CP2K calculations with PBE provided the Fermi velocities of the 6 crystals of the CdI2 type in the table. These calculations used structures relaxed in advance with rVV10. The mean atomic mass is not a result of the calculations. It follows from the chemical formula.

```
crystal,mean atomic mass (u),mean Fermi velocity (×10⁵ m/s)
VS2,38,3.22
CrS2,39,3.05
NbS2,52,4.25
CrTe2,102,5.38
RhTe2,119,5.42
IrTe2,149,4.95
```

In general, the mean atomic mass is higher where the Fermi velocity is higher. Although VS2 has a higher Fermi velocity than CrS2 (3.22 ×10⁵ m/s and 3.05 ×10⁵ m/s), its mean atomic mass of 38 u is lower than the 39 u of CrS2. RhTe2 has the highest Fermi velocity in the table, 5.42 ×10⁵ m/s. The lowest value, 3.05 ×10⁵ m/s, belongs to CrS2. Averaged over the 3 crystals that contain sulfur, the Fermi velocity is 3.51 ×10⁵ m/s. Over the other crystals it is 5.25 ×10⁵ m/s.